# Entropy at 298 K and volume per atom of crystals of space group I-4 that contain tellurium

Calculated entropy at 298 K and volume per atom for 14 crystals of space group I-4 that contain tellurium. Method PET-OMAD-S, program UPET.

```
crystal	entropy at 298 K (J/(K·mol of atoms))	volume per atom (Å³)
Tl2CdTe4	51	35.013
In2CdTe4	47	34.419
In2HgTe4	49	34.331
Al2HgTe4	42	31.597
In2CuAgTe4	46	31.417
Ga2CdTe4	44	31.310
Ga2HgTe4	46	31.240
Li2GaInTe4	40	30.850
AlGaAg2Te4	43	30.020
ZnAl2Te4	39	29.843
ZnGa2Te4	42	29.530
Li2AlGaTe4	37	29.371
AlInCu2Te4	41	28.337
LiGa2CuTe4	39	27.876
```

Tl2CdTe4 has the largest volume per atom in the table, 35.013 Å³. LiGa2CuTe4 has the smallest, 27.876 Å³. In most rows a larger volume per atom goes with a higher entropy at 298 K. Al2HgTe4 and Ga2HgTe4 go against the trend. Volume per atom: 31.597 Å³ and 31.240 Å³. Entropy at 298 K: 42 J/(K·mol of atoms) and 46 J/(K·mol of atoms), so the entropy at 298 K of Al2HgTe4 is lower. Crystals that contain cadmium: 3, mean volume per atom 33.581 Å³. All others: mean 30.401 Å³.

Whether every crystal listed here can be synthesized is not settled by calculations of this kind, and some are known only on paper.